Here are 6 crystals of three elements with their effective electron mass and net spin moment per atom. The values were calculated with r2SCAN, using VASP 6.6.1. Only the mean atomic mass is not a calculated value here. It is taken from the formula of each crystal.

| crystal | mean atomic mass (u) | electron mass (mₑ) | net moment per atom (μB) |
|---|---|---|---|
| MnSeO4 (Cmcm) | 33 | 0.476 | 0.8 |
| Li6VBr8 (Fm-3m) | 49 | 1.271 | 0.2 |
| VCrO4 (Cmcm) | 28 | 2.041 | 0.5 |
| ZnCr2S4 (spinel) | 43 | 0.312 | 0.9 |
| NiSnO3 (R3c) | 45 | 0.291 | 0.0 |
| MnCd3Te4 (Pmm2) | 113 | 0.147 | 0.0 |

There is a tendency for a higher mean atomic mass to go with a smaller net spin moment per atom. It is a tendency, not a strict rule. An example that does not fit is ZnCr2S4, whose mean atomic mass of 43 u is higher than the 28 u of VCrO4, while its net spin moment per atom, at 0.9 μB, is larger than the 0.5 μB of VCrO4.